For 9 crystals that contain oxygen, the minimum direct gaps were computed at the RPBE level with SIESTA. The results are collected in the table. The crystal structures were relaxed beforehand with PBEsol. Unlike the other values, the mean atomic mass follows from the chemical formula.

```
crystal             minimum direct gap (eV)  mean atomic mass (u)
Y2O3 (Pbcn)                            4.41                    45
LaLuAl2O6 (R32)                        5.08                    46
Ba2LaTaO6 (C2/m)                       3.83                    69
BaSrZrSnO6 (F-43m)                     4.34                    53
Sr2ZrSnO6 (Fm-3m)                      4.32                    48
Sr2HfSnO6 (Fm-3m)                      4.17                    57
Sr2TiSnO6 (Fm-3m)                      3.21                    44
Sr2HfTiO6 (Fm-3m)                      2.58                    50
Al2GaInO6 (Pm)                         2.57                    33
```

Within this set of crystals, the minimum direct gap shows no evident dependence on the mean atomic mass. The series Sr2TiSnO6 3.21 eV, Sr2ZrSnO6 4.32 eV, Sr2HfSnO6 4.17 eV differs only in one element, taken successively further down its group. No steady trend in the minimum direct gap is seen. The largest minimum direct gap in the table is found for LaLuAl2O6 (5.08 eV), the smallest for Al2GaInO6 (2.57 eV).

Calculations of this kind do not show whether all of these crystals can be made. Some of them exist only on paper.